**Values of effective hole mass and minimum direct gap in a set of crystals that contain indium**

All entries in the table come from PBEsol calculations in FLEUR and give the effective hole mass and minimum direct gap of 6 crystals that contain indium. The geometries come from a prior relaxation with LDA.

| crystal | structure | hole mass (mₑ) | minimum direct gap (eV) |
|---|---|---|---|
| GaIn2BiO6 | R3 | 1.96 | 2.44 |
| AlGaIn2O6 | R3 | 1.86 | 2.48 |
| Y6AlInN8 | C2/m | 0.69 | 0.81 |
| Y6GaInN8 | C2/m | 0.58 | 0.84 |
| InAlN2 | P3m1 | 0.43 | 1.03 |
| ScInN2 | R-3m | 0.40 | 2.74 |

Within these crystals, the minimum direct gap gives little guide to the effective hole mass. Grouping the crystals by whether they contain gallium gives a mean effective hole mass of 1.47 mₑ for the 3 that do and 0.51 mₑ for the others. These results do not establish that every crystal listed can be made. Some exist only as computed structures.